### Table of minimum direct gap and formation energy for crystals of three elements

The table below lists minimum direct gap and formation energy for 13 crystals of three elements. All values were calculated with PBE in CP2K.

| crystal | minimum direct gap (eV) | formation energy (eV/atom) |
|---|---|---|
| LuYO3 (R32) | 4.3 | −3.52 |
| TiSnO4 (I-4m2) | 2.6 | −2.16 |
| Si3SnO8 (Pmm2) | 2.9 | −2.13 |
| Ba2TeO (R-3m) | 1.6 | −1.95 |
| Ga2PbO4 (Cc) | 3.5 | −1.60 |
| YAl3N4 (Pm) | 3.0 | −1.32 |
| Cd2SnO4 (Pbam) | 0.4 | −1.25 |
| LiAgCl2 (Pmn2_1) | 2.3 | −1.19 |
| Al4InN5 (R3m) | 1.3 | −1.03 |
| PbIBr (P4/nmm) | 1.9 | −0.83 |
| InAlN2 (Cm) | 1.1 | −0.57 |
| CdPbSe2 (P3m1) | 1.5 | −0.48 |
| Mg4SiGe (P4/mmm) | 0.3 | −0.15 |

Formation energy and minimum direct gap mostly move in opposite directions. Where the formation energy is higher, the minimum direct gap is usually smaller. Compare Ga2PbO4 with TiSnO4. Ga2PbO4 has the higher formation energy of the two, −1.60 eV/atom against −2.16 eV/atom. Its minimum direct gap is still larger, 3.5 eV against 2.6 eV. For the 6 crystals that contain oxygen, I get a mean formation energy of −2.10 eV/atom. The remaining ones give −0.80 eV/atom. Mg4SiGe has the highest formation energy in the table, at −0.15 eV/atom. LuYO3 has the lowest, at −3.52 eV/atom.